## Calculation results for films with (100) faces that contain oxygen, surface energy, work function and density of states near the Fermi level

Below are 7 films with (100) faces that contain oxygen. For each, the surface energy, work function and density of states near the Fermi level were calculated. The calculations used LDA in Quantum ESPRESSO.

| crystal | crystal structure | film | surface energy (J/m²) | work function (eV) | DOS within 0.2 eV of the Fermi level (states/eV per atom) |
|---|---|---|---|---|---|
| VO2(100) | rutile | 9.1 Å | 1.0 | 5.94 | 0.649 |
| NbWO4(100) | Cmmm | 13.9 Å | 1.7 | 5.02 | 0.511 |
| CoHgPd2O4(100) | C2/m | 5.9 Å | 1.8 | 4.40 | 0.452 |
| TiWO4(100) | I-4m2 | 5.8 Å | 1.8 | 4.41 | 0.386 |
| SrLaCuO4(100) | I4mm | 9.5 Å | 1.3 | 4.38 | 0.338 |
| WO2(100) | rutile | 12.3 Å | 2.2 | 6.21 | 0.325 |
| Li3AlMo2O6(100) | C2/m | 13.5 Å | 2.7 | 4.35 | 0.248 |

The density of states near the Fermi level is highest for VO2(100) and lowest for Li3AlMo2O6(100). The values are 0.649 states/eV per atom and 0.248 states/eV per atom. Where the density of states near the Fermi level is higher, the surface energy is mostly lower. CoHgPd2O4(100) is an exception. Its density of states near the Fermi level is higher than that of SrLaCuO4(100), 0.452 states/eV per atom against 0.338 states/eV per atom. Yet its surface energy is higher, 1.8 J/m² against 1.3 J/m².